Crystals of four elements: mean nearest-neighbour distance, formation energy and density

We run PBE calculations in GPAW on 7 crystals of four elements and collect their mean nearest-neighbour distance, formation energy and density in the table below. Unlike the other columns, the mean atomic mass follows from the formula rather than from the calculations.

```
crystal      structure  mean nearest-neighbour distance (Å)  formation energy (eV/atom)  density (g/cm³)  mean atomic mass (u)
Li2NbVS6            R3                                 2.30                      -0.850             3.10                  35.0
Li4Ga3InSe8        R3m                                 2.43                      -0.815             4.09                  61.5
AlIn3As2P2          Pm                                 2.51                      -0.318             4.62                  72.9
VW3Si7Ge          I4mm                                 2.59                      -0.302             8.78                  72.6
K2Au2I3Cl3        Fmm2                                 2.67                      -0.892             4.19                  95.9
Cs3SbAsI9         P3m1                                 3.19                      -1.009             4.34                 124.1
Cs4SnPBr3        P-6m2                                 3.39                      -1.170             3.26                 102.3
```

The table shows a clear tendency. Crystals whose mean nearest-neighbour distance is larger mostly have a mean atomic mass that is higher too. VW3Si7Ge breaks this: its mean nearest-neighbour distance is 2.59 Å against 2.51 Å for AlIn3As2P2, so it has the larger mean nearest-neighbour distance, yet its mean atomic mass of 72.6 u is lower than the 72.9 u of AlIn3As2P2.